### Table of outward shift of the neighbours and maximum gap near the Fermi level for point defects in crystals that contain phosphorus

For 15 point defects in crystals that contain phosphorus, outward shift of the neighbours and maximum gap near the Fermi level were computed with PBEsol, using the unnamed code, and are collected below.

```
crystal     crystal structure                                                                         defect  mean outward shift of neighbours (Å)  max. gap near the Fermi level (eV)
Al2InAsP2                P3m1                                            In-on-As antisite, cell of 54 atoms                                 0.136                                0.39
Na3InP2O8                C2/m                                     Na vacancy (6-fold site), cell of 41 atoms                                 0.090                                3.60
Li3PSe2S2                  C2                                     Li vacancy (site 1 of 2), cell of 31 atoms                                -0.023                                1.65
Ga5As4P                  Imm2                               P-on-As antisite (site 2 of 2), cell of 30 atoms                                -0.066                                0.69
Al2InP3                  P3m1   P-on-In antisite, −2.4% biaxial strain in the (0001) plane, cell of 24 atoms                                -0.067                                0.48
In6SbP5                    Cm                               P-on-In antisite (site 5 of 6), cell of 36 atoms                                -0.122                                0.36
CaFeP2O7                  P-1                                      O vacancy (site 7 of 7), cell of 43 atoms                                -0.126                                0.41
AlGa3In2P6               P3m1                                     Ga vacancy (site 3 of 3), cell of 35 atoms                                -0.136                                0.73
AlGaSbP                    Cm  P-on-Sb antisite, −1.5% biaxial strain in the (10-10) plane, cell of 36 atoms                                -0.200                                0.34
Al6GaBP8                F-43m                      B-on-P antisite (next to 3 Al and 1 Ga), cell of 32 atoms                                -0.212                                0.78
AlPO4                     I-4             P vacancy, −1% biaxial strain in the (001) plane, cell of 47 atoms                                -0.216                                3.28
Al7AsP6                    Cm                                     Al vacancy (site 4 of 7), cell of 41 atoms                                -0.224                                1.08
Al5GaP6                    Cm                                      P vacancy (site 3 of 6), cell of 47 atoms                                -0.233                                0.91
GaIn6P7                   R3m                                      P vacancy (site 2 of 7), cell of 41 atoms                                -0.316                                0.27
PH4F                   P6_3mc                                                    F vacancy, cell of 35 atoms                                -0.693                                2.65
```

At the top of the range sits the In-on-As antisite in Al2InAsP2, with an outward shift of the neighbours of 0.136 Å. The F vacancy in PH4F is at the bottom with -0.693 Å. Knowing the maximum gap near the Fermi level of a crystal here says little about its outward shift of the neighbours.